**Crystals of space group P-43m compared by elastic constant C44, Young's modulus, formation energy and elastic constant C12**

Below are 17 crystals of space group P-43m. Their elastic constant C44, Young's modulus, formation energy and elastic constant C12 were calculated using PBE as implemented in CP2K 2026.2.

```
crystal     C44 (GPa)  Young's modulus (GPa)  formation energy (eV/atom)  C12 (GPa)
SnC7           230.89                    510                       1.344        135
Ge3C5          207.12                    407                       0.718        106
AlB3P4         119.62                    246                      −0.247         73
Si3Ge5          64.35                    128                       0.035         42
Ge7C            57.83                    118                       0.313         47
Al4AsP3         59.52                    116                      −0.618         57
Si3Ge4Sn        57.46                    115                       0.071         40
Al4Sb3As        40.15                     80                      −0.248         37
NbCu3S4         19.26                     64                      −0.631         13
SrLi3AlTe4       7.65                     26                      −0.798         23
SrLi3InTe4       6.32                     21                      −0.778         22
K4SnS4           6.29                     19                      −0.947         10
SrLi3ScTe4       4.86                     18                      −1.019         25
Li3NbS4          3.57                     16                      −1.151          1
Rb4SnS4          4.71                     15                      −0.942          7
Li3NbTe4         2.89                     12                      −0.753          2
Cs4SnS4          3.58                     12                      −0.973          7
```

On the whole, the Young's modulus is higher where the formation energy is higher. Compare Li3NbTe4 and K4SnS4: −0.753 eV/atom against −0.947 eV/atom for the formation energy, but 12 GPa against 19 GPa for the Young's modulus, so the Young's modulus of Li3NbTe4 is lower despite its higher formation energy. Averaged over the 3 crystals that contain carbon, the formation energy is 0.792 eV/atom. For the others it is −0.643 eV/atom.